## Tabulated change in volume per atom and distance to the site's neighbours for aluminium-doped crystals that contain sulfur

Collected below are the change in volume per atom and distance to the site's neighbours of 15 aluminium-doped crystals that contain sulfur, obtained from PBEsol calculations carried out with the unnamed code.

```
crystal       crystal structure                                                               defect  change in volume (%)  mean distance to neighbours (Å)
AgGaS2                    I-42d                                           Al-doped, cell of 64 atoms                 -0.08                           2.2664
FeAg2SnS4                  Fmm2                                           Al-doped, cell of 32 atoms                 -1.68                           2.2813
MgS                      P6_3mc                                           Al-doped, cell of 48 atoms                 -0.27                           2.3052
Cu2HgGeS4                 I-42m  Al-doped, +1.5% biaxial strain in the (001) plane, cell of 32 atoms                 -0.53                           2.3072
Ga2SeS2                  I4_1md                                           Al-doped, cell of 30 atoms                 -0.15                           2.3098
CdZnS2                      R3m                                           Al-doped, cell of 32 atoms                  1.39                           2.3298
Cd5HgSe5S                    R3                                           Al-doped, cell of 24 atoms                 -0.48                           2.4087
PtS                    P4_2/mmc                                           Al-doped, cell of 32 atoms                 -0.08                           2.4095
Mg2Zn2SiGeS8               C2/m                                           Al-doped, cell of 28 atoms                 -0.19                           2.4200
In2S3                      R-3c                                           Al-doped, cell of 30 atoms                 -1.96                           2.4557
Cd4TeS3                    R-3m                                           Al-doped, cell of 32 atoms                 -0.74                           2.5292
Zn5CdTe5S                  P3m1                                           Al-doped, cell of 48 atoms                 -0.08                           2.6492
Zn5Cd5Te8S2                  Cm                                           Al-doped, cell of 40 atoms                  1.04                           2.6770
Pb2SeS                   P4/mmm                                           Al-doped, cell of 32 atoms                 -1.51                           2.6817
ThSiS                    I4/mmm                                           Al-doped, cell of 30 atoms                  0.52                           2.9347
```

The largest change in volume per atom in the table, 1.39 %, belongs to Al-doped CdZnS2, whereas Al-doped In2S3 has the smallest, -1.96 %. No clear relation between change in volume per atom and distance to the site's neighbours emerges from this table. A mean change in volume per atom of 0.54 % holds for the 4 crystals that contain zinc, and one of -0.63 % for all other entries.